# Table of net spin moments per atom for crystals that contain vanadium

Values of net spin moments per atom are given for 9 crystals that contain vanadium. They were obtained from r2SCAN+rVV10 calculations run in VASP. All calculations use structures previously relaxed with PBE. Mean atomic mass: computed from the formula, independent of the calculations.

```
crystal      structure  mean atomic mass (u)  net moment per atom (μB)
MgVPCl          P4/mmm                 35.42                      0.00
Zr2Hf2NbVN6       P3m1                 63.94                      0.00
ZrHfVO6           P3m1                 46.29                      0.11
BaVSe3        P6_3/mmc                 85.04                      0.20
Nb3VO8            P2/m                 38.14                      0.25
VAsO4             Cmcm                 31.64                      0.33
VRuSi            P-62m                 60.03                      0.40
Mg7V             Fm-3m                 27.63                      0.40
VHI           P6_3/mmc                 59.62                      1.00
```

The mean atomic mass of VRuSi, 60.03 u, is close to that of VHI, 59.62 u. Their net spin moment per atom differs markedly, 0.40 μB against 1.00 μB. The data show no systematic dependence of net spin moment per atom on mean atomic mass.